**Shear modulus, Debye temperature, elastic constant C44 and elastic constant C12 of crystals of three elements**

The table below gives the shear modulus, Debye temperature, elastic constant C44 and elastic constant C12 of 7 crystals of three elements. I calculated all values with PBEsol in VASP.

| crystal | shear modulus (GPa) | elastic Debye temperature (K) | C44 (GPa) | C12 (GPa) |
|---|---|---|---|---|
| MgMn3Te4 (P-43m) | 10.54 | 160.9 | 14.5 | 37.9 |
| Cd4HgSe5 (I-4m2) | 15.16 | 173.2 | 22.2 | 32.7 |
| PbHCl (P4/nmm) | 22.21 | 219.5 | 24.4 | 41.3 |
| CaZn5O6 (R3) | 33.98 | 372.8 | 35.7 | 116.3 |
| Sc3TlB (Pm-3m) | 57.54 | 381.3 | 52.1 | 37.3 |
| TaW2N3 (R32) | 208.73 | 552.2 | 171.8 | 207.1 |
| TaNbC2 (R-3m) | 226.18 | 664.4 | 265.7 | 166.3 |

At 207.1 GPa, the elastic constant C12 of TaW2N3 is the highest in the set. The lowest elastic constant C12 belongs to Cd4HgSe5, with 32.7 GPa. Crystals with a higher shear modulus mostly have a higher elastic constant C12 as well. Compared with PbHCl, Sc3TlB has a higher shear modulus, 57.54 GPa against 22.21 GPa. Its elastic constant C12, however, is lower: 37.3 GPa for Sc3TlB and 41.3 GPa for PbHCl.